This table collects calculated lattice parameter a and minimum optical phonon frequency for 15 crystals of space group I4/mmm that contain oxygen, obtained with CHGNet 0.3.0 in the chgnet package.

| crystal | a (Å) | min. optical phonon at Γ (cm⁻¹) |
|---|---|---|
| Ba2SnO4 | 4.2230 | 80.6 |
| Bi2TeO2 | 3.9866 | 14.3 |
| Ba2Fe2Se2Cl2O | 4.4255 | 50.8 |
| Sr2SnO4 | 4.1144 | 48.4 |
| Bi2SeO2 | 3.9106 | -38.0 |
| Bi2SO2 | 3.8509 | -80.3 |
| Nd2FeO4 | 3.9290 | -87.8 |
| Ba2Fe2Se2Br2O | 4.4843 | 50.0 |
| Sr2TiO4 | 3.9279 | 100.5 |
| Ba2Fe2H2Se2O | 4.2055 | -38.2 |
| K2La2V3O10 | 3.9466 | 30.7 |
| La2CoO4 | 4.0466 | 83.3 |
| K2La2Hf3O10 | 4.0687 | -94.2 |
| K2La2Zr3O10 | 4.1169 | -105.2 |
| Sr2ZrO4 | 4.1843 | -136.6 |

Within this table, the minimum optical phonon frequency cannot be read from the lattice parameter a. In the series Bi2SO2 3.8509 Å, Bi2SeO2 3.9106 Å, Bi2TeO2 3.9866 Å, the lattice parameter a rises at each step down the group. Negative values in the phonon table denote imaginary frequencies. An imaginary frequency shows that the structure is not stable in this form.